Calculated volume per atom and density of crystals of space group P2/c

Calculations with MACE-MPA-0+D3(BJ), carried out in MACE, yielded the volume per atom and density of the 8 crystals of space group P2/c shown in the table. The mean atomic mass listed in the table is obtained from the formula alone.

\begin{tabular}{lrrr}
\hline
crystal & mean atomic mass (u) & volume per atom (Å³) & density (g/cm³) \\
\hline
HfTiO4 & 48.39 & 12.787 & 6.284 \\
ScNbO4 & 33.64 & 11.823 & 4.725 \\
Na3SbO4 & 31.84 & 12.232 & 4.323 \\
Cu2SO4 & 31.88 & 13.247 & 3.996 \\
HfCl4 & 64.06 & 27.794 & 3.827 \\
ZrCl4 & 46.60 & 28.426 & 2.723 \\
TiCl4 & 37.93 & 26.130 & 2.411 \\
Mg2SO4 & 20.67 & 14.616 & 2.348 \\
\hline
\end{tabular}

A general tendency is observed for the volume per atom to fall as the density rises. The tendency is not followed by HfCl4 and Mg2SO4. Although the density of HfCl4 is higher (3.827 g/cm³ against 2.348 g/cm³), its volume per atom is larger than that of Mg2SO4 (27.794 Å³ against 14.616 Å³). Although more volume per atom is taken up in HfCl4 than in Mg2SO4, HfCl4 is the denser of the two. This is because its atoms are heavier on average, with a mean atomic mass of 64.06 u compared with 20.67 u.